### Volume per atom, maximum atomic spin moment and density of crystals of space group P3m1

This table covers 11 crystals of space group P3m1. Its columns give the volume per atom, maximum atomic spin moment and density. The numbers come from PBEsol calculations run in VASP 6.6.1.

```
crystal     volume per atom (Å³)  max. spin moment of an atom (μB)  density (g/cm³)
Mn2PdSe2S                 17.076                             3.872              6.6
LaGd2YO6                  14.233                             6.778              7.4
NiAgIr2                   13.916                             0.691             16.4
MnFePd                    13.297                             3.248              9.0
NbCo3Ru2                  12.560                             1.255             10.4
Mn3Fe3GeSn                12.318                             1.836              8.8
Fe2Co5Pd3                 12.001                             2.484             10.0
Fe2Co2NiPd                11.528                             2.616              9.5
CoNi4Cu2Pt                11.468                             1.707             11.1
Co3Ni2Pd                  11.239                             1.765              9.9
TiCrN2                     8.870                             2.208              6.0
```

Let us start with the density. NiAgIr2 has the highest density in the table, at 16.4 g/cm³. TiCrN2 has the lowest, at 6.0 g/cm³. A pattern appears when we sort by maximum atomic spin moment. As the maximum atomic spin moment becomes larger, the density mostly becomes lower. Some crystals may break the pattern. Not every crystal follows this trend. Compare MnFePd with TiCrN2. MnFePd has the larger maximum atomic spin moment of the two, 3.248 μB against 2.208 μB. Yet its density is higher, 9.0 g/cm³ against 6.0 g/cm³. Take the 4 crystals that contain nickel. Their density averages 11.7 g/cm³. The other crystals average 8.3 g/cm³.